Band gaps were calculated for 7 crystals of space group Pm that contain nitrogen with PBE in SIESTA 5.4.2 and are collected below. Relaxation was done separately, with PBEsol. The mean atomic mass column comes from the formula, not from the calculations.

| crystal | mean atomic mass (u) | band gap (eV) |
|---|---|---|
| In4As2PN | 81.76 | 0.000 |
| Al2Ga4P3N3 | 38.98 | 0.000 |
| Al3InN4 | 31.47 | 2.264 |
| GaAlN2 | 31.18 | 1.806 |
| Sc2GaBN4 | 28.31 | 1.847 |
| Sc4Al3GaN8 | 27.66 | 0.653 |
| Al6AsN5 | 25.57 | 0.000 |

In this set, band gap does not follow mean atomic mass in any clear way.

Band gaps calculated with PBE are usually smaller than measured ones.